**Calculated formation energy, density and volume per atom of crystals that contain copper**

Below are 9 crystals that contain copper. Their formation energy, density and volume per atom were calculated using PBEsol as implemented in VASP 6.6.1.

```
crystal      structure  formation energy (eV/atom)  density (g/cm³)  volume per atom (Å³)
ZnCuO2            Pmmn                      −0.888            7.040                   9.5
Cu3Rh             Cmme                       0.123            9.968                  12.2
Al3CoCuPt         P4mm                      −0.599            8.590                  12.8
Al5Cu4Ir3         Cmm2                      −0.159            9.854                  13.6
Al5Ni2Cu2Ir         Cm                      −0.498            6.990                  13.6
Y2CuAgO4         P-3m1                      −2.399            5.498                  15.6
Ni2CuAuSn4        P2/m                      −0.234            9.620                  18.4
V2CuSe4         spinel                      −0.557            5.909                  19.3
GaCuHg2S4         Ama2                      −0.378            6.387                  21.5
```

The highest density belongs to Cu3Rh (9.968 g/cm³), the lowest density to Y2CuAgO4 (5.498 g/cm³). In most cases a crystal with a higher density also has a higher formation energy. Not every pair fits. Al3CoCuPt has a density of 8.590 g/cm³ and GaCuHg2S4 one of 6.387 g/cm³, yet the formation energy of Al3CoCuPt (−0.599 eV/atom) is lower than that of GaCuHg2S4 (−0.378 eV/atom).